The table below collects the net spin moments per atom for 7 crystals that contain vanadium, computed with PBE in SIESTA. For the structures, we used ones already relaxed with LDA, a separate method from the one used here. Unlike the other columns, the mean atomic mass follows from the formula alone.

| crystal | net moment per atom (μB) | mean atomic mass (u) |
|---|---|---|
| HfTi2VO8 (Cmmm) | 0.08 | 37.76 |
| HfTi2VO8 (P2) | 0.08 | 37.76 |
| TiTaNbVO8 (Cm) | 0.20 | 41.72 |
| TiNb2VO8 (Cm) | 0.19 | 34.38 |
| VTl4SnF12 (P-3m1) | 0.06 | 67.51 |
| TiNbVWO8 (Cm) | 0.14 | 41.96 |
| VNiSi (half-Heusler) | 0.29 | 45.91 |

There is no obvious connection in this table between the mean atomic mass of a crystal and its net spin moment per atom. Of all the crystals here, VNiSi gives the largest net spin moment per atom, 0.29 μB, and VTl4SnF12 the smallest net spin moment per atom, 0.06 μB.